Crystals that contain indium: minimum direct gap and effective electron mass

Here are 10 crystals that contain indium with their minimum direct gap and effective electron mass, all calculated with PBE in GPAW 26.7.0. The geometries are those relaxed with PBEsol, a separate step with another method.

| crystal | structure | minimum direct gap (eV) | electron mass (mₑ) |
|---|---|---|---|
| YInH6O6 | P-6 | 3.113 | 0.388 |
| GaInB2N4 | I-4 | 2.941 | 0.406 |
| AlGaIn2O6 | P-6m2 | 2.195 | 0.238 |
| LuGa2InO6 | Cm | 2.030 | 0.251 |
| Al2GaInS6 | R3 | 1.835 | 0.157 |
| MgSc2In2CdO8 | Pm | 1.830 | 0.351 |
| Zn2Al3InSe8 | C2 | 1.815 | 0.167 |
| MgZnIn4O8 | F-43m | 1.672 | 0.215 |
| Zn2AlGa2InO8 | Pm | 1.555 | 0.228 |
| In4AsP3 | Amm2 | 0.360 | 0.032 |

The minimum direct gap is largest for YInH6O6, at 3.113 eV, and smallest for In4AsP3, at 0.360 eV. On the whole, the effective electron mass rises with the minimum direct gap: where the minimum direct gap is larger, the effective electron mass tends to be larger too. Al2GaInS6 and Zn2AlGa2InO8 go against this: Al2GaInS6 has the larger minimum direct gap (1.835 eV against 1.555 eV), yet its effective electron mass is smaller, 0.157 mₑ against 0.228 mₑ. MgSc2In2CdO8 has an effective electron mass of 0.351 mₑ and Zn2Al3InSe8 one of 0.167 mₑ, although their minimum direct gap is almost the same (1.830 eV and 1.815 eV).